Listed below are 8 point defects in crystals that contain molybdenum with their maximum gap near the Fermi level and defect formation energy, as computed with rev-vdW-DF2 in Quantum ESPRESSO 7.5.

| crystal | crystal structure | defect | max. gap near the Fermi level (eV) | defect formation energy (eV) |
|---|---|---|---|---|
| W2Mo2TeSe7 | Pm | Mo vacancy (next to 5 Se and 1 Te), cell of 23 atoms | 0.36 | 4.787 |
| W3MoSe8 | Pmm2 | Se vacancy (site 2 of 4), cell of 23 atoms | 0.59 | 3.119 |
| WMoTe4 | P-6m2 | Mo-on-W antisite, −1.5% biaxial strain in the (0001) plane, cell of 24 atoms | 0.67 | −0.614 |
| WMoSe3S | P3m1 | Mo-on-W antisite, cell of 24 atoms | 0.80 | −0.404 |
| WMoO6 | Pm | Mo vacancy, cell of 31 atoms | 0.83 | 10.788 |
| MoTeSe | P-3m1 | Te-on-Se antisite, +1.2% biaxial strain in the (0001) plane, cell of 24 atoms | 0.42 | 0.566 |
| TaReMo2S8 | Pmm2 | S vacancy (site 2 of 4), cell of 23 atoms | 0.46 | 3.256 |
| WMoSe4 | P-6m2 | W-on-Se antisite (next to 3 Mo), cell of 24 atoms | 0.66 | 5.731 |

The defect formation energy is highest for the Mo vacancy in WMoO6, at 10.788 eV, and lowest for the Mo-on-W antisite in WMoTe4, at −0.614 eV. In this table the maximum gap near the Fermi level and the defect formation energy show no clear relation. The Mo-on-W antisite in WMoTe4 and the W-on-Se antisite in WMoSe4 differ little in maximum gap near the Fermi level, 0.67 eV compared with 0.66 eV, but considerably in defect formation energy, −0.614 eV compared with 5.731 eV. The defects considered are neutral. Their energies are given with respect to exchange of atoms with the pure elements.